Calculated density of states near the Fermi level and Fermi velocity of crystals that contain nitrogen

For 13 crystals that contain nitrogen we compute the density of states near the Fermi level and Fermi velocity with LDA in Elk 10.4.9. The table gives the values. Before these calculations, we relax the crystal structures with r2SCAN. Unlike the other columns, the mean atomic mass results from the formula alone. Whether each crystal can be made lies outside what these calculations show, and some exist only on paper.

| crystal | structure | DOS within 0.2 eV of the Fermi level (states/eV per atom) | mean Fermi velocity (×10⁵ m/s) | mean atomic mass (u) |
|---|---|---|---|---|
| TiN | R3m | 0.210 | 2.71 | 31 |
| TiN | P6_3/mmc | 0.500 | 4.75 | 31 |
| TiN | NiAs type | 0.447 | 4.01 | 31 |
| Ti2N | CdI2 type | 1.101 | 2.04 | 37 |
| ZrTiN2 | R-3m | 0.403 | 6.56 | 42 |
| ZrVCN | R3m | 0.458 | 3.93 | 42 |
| TiMoCN | P3m1 | 0.877 | 2.58 | 42 |
| TiRuCN | R3m | 0.638 | 2.54 | 44 |
| ZrMoCN | P3m1 | 0.751 | 2.88 | 53 |
| TiTaCN | R3m | 0.340 | 6.48 | 64 |
| ZrHfN2 | R-3m | 0.317 | 8.34 | 74 |
| CeN | rock salt | 1.391 | 2.06 | 77 |
| HfN | rock salt | 0.302 | 11.01 | 96 |

HfN has the highest Fermi velocity in the table (11.01 ×10⁵ m/s), and Ti2N has the lowest Fermi velocity (2.04 ×10⁵ m/s). The Fermi velocity and the density of states near the Fermi level tend to run in opposite directions: where the Fermi velocity is higher, the density of states near the Fermi level is usually lower. A case that does not fit is the comparison of TiN (P6_3/mmc) (Fermi velocity 4.75 ×10⁵ m/s, density of states near the Fermi level 0.500 states/eV per atom) with TiN (R3m) (Fermi velocity 2.71 ×10⁵ m/s, density of states near the Fermi level 0.210 states/eV per atom), where the higher Fermi velocity is accompanied by a higher density of states near the Fermi level.